Calculated minimum direct gaps of crystals of space group P4mm

Using VASP 6.6.1, the minimum direct gaps of 8 crystals of space group P4mm were calculated with r2SCAN. The results are set out in the table below. All structures had first been relaxed with PBE, and the calculations were then done on them. The mean atomic mass is not a result of the calculations. It follows directly from the chemical formula.

| crystal | minimum direct gap (eV) | mean atomic mass (u) |
|---|---|---|
| NaNbAl2O6 | 0.9 | 26.59 |
| Li2Pd4BiAsO8 | 1.1 | 53.22 |
| HfTi2Sn3O9 | 2.2 | 51.62 |
| HfTi2Ge3O9 | 2.7 | 42.41 |
| ZrTiSn2O6 | 2.7 | 47.25 |
| CsNbO3 | 3.0 | 54.76 |
| BaZrSnPbO6 | 3.1 | 65.05 |
| HfTi2Pb3O9 | 3.2 | 69.32 |

By and large, minimum direct gap and mean atomic mass rise together in this table, with a larger minimum direct gap usually meaning a higher mean atomic mass. An exception is HfTi2Ge3O9: its minimum direct gap is larger than that of Li2Pd4BiAsO8 (2.7 eV against 1.1 eV), yet its mean atomic mass is lower (42.41 u against 53.22 u).

Whether all of these crystals can be made is not something calculations of this sort can settle. Some of them exist only on paper.